# Comparing outward shift of the neighbours and defect formation energy across point defects in crystals that contain platinum

All of the numbers in the following table come from calculations with PBEsol, run in VASP. They give the outward shift of the neighbours and defect formation energy of 12 point defects in crystals that contain platinum.

```
crystal     crystal structure                                                                     defect  mean outward shift of neighbours (Å)  defect formation energy (eV)
LaInPt4                 I-4m2        La vacancy, +1% biaxial strain in the (001) plane, cell of 23 atoms                                -0.176                          3.60
Al6Pt6W                    Cm                                 Al vacancy (site 4 of 4), cell of 25 atoms                                -0.040                          2.49
PtS                  P4_2/mmc  S-on-Pt antisite, −1% biaxial strain in the (001) plane, cell of 32 atoms                                 0.033                          2.26
PdPtSi                  I-4m2                                               Pt vacancy, cell of 23 atoms                                 0.002                          2.18
AlInPt           half-Heusler                                        Al-on-Pt antisite, cell of 24 atoms                                 0.076                          2.01
In7Pt3                  Im-3m                                 In vacancy (7-fold site), cell of 39 atoms                                -0.090                          1.75
LaYPt4Si4                Cmmm                          Si-on-Pt antisite (site 1 of 2), cell of 30 atoms                                -0.044                          1.08
FeCo2Ni4Pt              P-4m2                                        Co-on-Fe antisite, cell of 32 atoms                                -0.008                          0.16
CoPtSi4                  R-3m                                        Co-on-Pt antisite, cell of 24 atoms                                -0.126                          0.10
Ti2AuPt                P4/mmm                                        Pt-on-Ti antisite, cell of 32 atoms                                -0.001                          0.09
Cu2Pt                  I4/mmm                                        Pt-on-Cu antisite, cell of 27 atoms                                -0.003                         -0.10
YCdPt                    I4mm                                        Pt-on-Cd antisite, cell of 27 atoms                                 0.009                         -1.03
```

For these crystals, the outward shift of the neighbours varies without any clear link to the defect formation energy. Of all the crystals listed, the Al-on-Pt antisite in AlInPt has the largest outward shift of the neighbours (0.076 Å) and the La vacancy in LaInPt4 the smallest (-0.176 Å). All defects here are neutral, and their energies refer to atoms exchanged with the pure elements.